## Computed values of volume per atom and band gap for crystals that contain gallium

For 7 crystals that contain gallium, the volume per atom and band gap were calculated with PBE, using VASP, and are given below. Measured band gaps are usually larger than those calculated with PBE.

\begin{tabular}{lrr}
\hline
crystal & volume per atom (Å³) & band gap (eV) \\
\hline
GaSbAsP (Pm) & 25.794 & 0.000 \\
Mn6GaBi (P-6m2) & 13.604 & 0.000 \\
GaIn7As4P4 (Pmm2) & 27.253 & 0.000 \\
AlGaInAs3 (Imm2) & 25.508 & 0.274 \\
GaBPN (P3m1) & 12.024 & 0.425 \\
Sc2Ga3InN6 (Cm) & 11.574 & 1.110 \\
Al3GaPN3 (P6\_3mc) & 13.055 & 1.121 \\
\hline
\end{tabular}

Where the band gap was larger, the volume per atom was usually smaller. The tendency did not hold for AlGaInAs3 and Mn6GaBi. AlGaInAs3 had a band gap of 0.274 eV and a volume per atom of 25.508 Å³, while Mn6GaBi had 0.000 eV and 13.604 Å³, so the larger band gap came with the larger volume per atom. Splitting the table into the 3 crystals that contain nitrogen and the rest gave mean band gaps of 0.885 eV and 0.069 eV.